## Films that contain cadmium: calculated minimum direct gap and ionisation energy

The following table contains calculated values of the minimum direct gap and ionisation energy for 14 films that contain cadmium. The calculations were performed in SIESTA 5.4.2 with WC. The calculations were performed on structures that had been relaxed beforehand with PBEsol.

```
crystal             crystal structure    film  minimum direct gap (eV)  ionisation energy (eV)
CdSe2O5(001)                     C2/c  13.1 Å                    3.113                     6.6
MgCdTe2(11-20)                   P3m1   4.6 Å                    2.924                     5.8
MgCdSeS(11-20)                    R3m   4.2 Å                    2.873                     6.3
ZnCd3Se3S(010)                     Cm   4.2 Å                    2.633                     6.1
CdHgTeS(11-20)                   P3m1   4.4 Å                    2.294                     5.5
Cd3Te2Se(100)                    Imm2   4.5 Å                    2.253                     5.5
ZnCd2SeS2(100)                   Imm2   6.1 Å                    2.061                     5.9
MgCd4Te2Se3(11-20)                R3m   6.6 Å                    1.800                     5.5
ZnCd2Te2Se(11-20)                P3m1   8.8 Å                    1.601                     5.4
ZnCdHgTe3(010)                   Imm2   9.0 Å                    1.385                     5.1
BaCdAsF(100)                   P4/nmm  13.1 Å                    1.141                     3.4
CdSiN2(11-20)                     R3m   7.8 Å                    0.586                     5.0
CaCd2As2(11-20)                 P-3m1   6.6 Å                    0.306                     4.3
CdGeN2(11-20)                    P3m1   4.9 Å                    0.296                     5.3
```

As a rule, though not without exceptions, the crystals with the higher ionisation energy are also those with the larger minimum direct gap. This does not hold for CdGeN2(11-20) and BaCdAsF(100). The ionisation energy is 5.3 eV for CdGeN2(11-20) and 3.4 eV for BaCdAsF(100), whereas the minimum direct gap is 0.296 eV for CdGeN2(11-20) and 1.141 eV for BaCdAsF(100), so that the minimum direct gap of CdGeN2(11-20) is smaller. A second exception is given by ZnCd3Se3S(010) and MgCdTe2(11-20). Of the two, the higher ionisation energy belongs to ZnCd3Se3S(010) (6.1 eV, against 5.8 eV for MgCdTe2(11-20)), while its minimum direct gap of 2.633 eV is nonetheless smaller than the 2.924 eV of MgCdTe2(11-20). The ionisation energy ranges from 3.4 eV for BaCdAsF(100) to 6.6 eV for CdSe2O5(001).